LDA calculations in GPAW 26.7.0 with local orbitals gave the minimum direct gaps listed here for 13 crystals that contain tungsten. All crystal structures had been relaxed with another method, PBE+D3(BJ), before these runs. Mean atomic masses come from the formulas, not from the calculations. Calculations like these leave open whether all the crystals can be made. Some of them exist only on paper.

```
crystal,minimum direct gap (eV),mean atomic mass (u)
W2TeS3 (Pmn2_1),1.138,98.58
WMoSe4 (Pm),1.214,99.28
WMoSe4 (P-6m2),1.304,99.28
WMoSe4 (Cc),0.969,99.28
W4Te3Se5 (P3m1),0.965,126.08
W2TeS3 (P3m1),1.109,98.58
W2Se3S (P3m1),1.302,106.11
WS3 (P-42_1m),0.957,70.00
WMoSe2S2 (P3m1),1.436,83.64
WSeS (P-6m2),0.983,98.29
WMoTeS3 (P3m1),1.254,83.93
W4Se7S (P3m1),1.097,110.02
W2Mo2Se3S5 (Cm),1.323,79.73
```

The largest minimum direct gap belongs to WMoSe2S2 at 1.436 eV, the smallest minimum direct gap to WS3 at 0.957 eV. The minimum direct gap says little about the mean atomic mass in this set of crystals.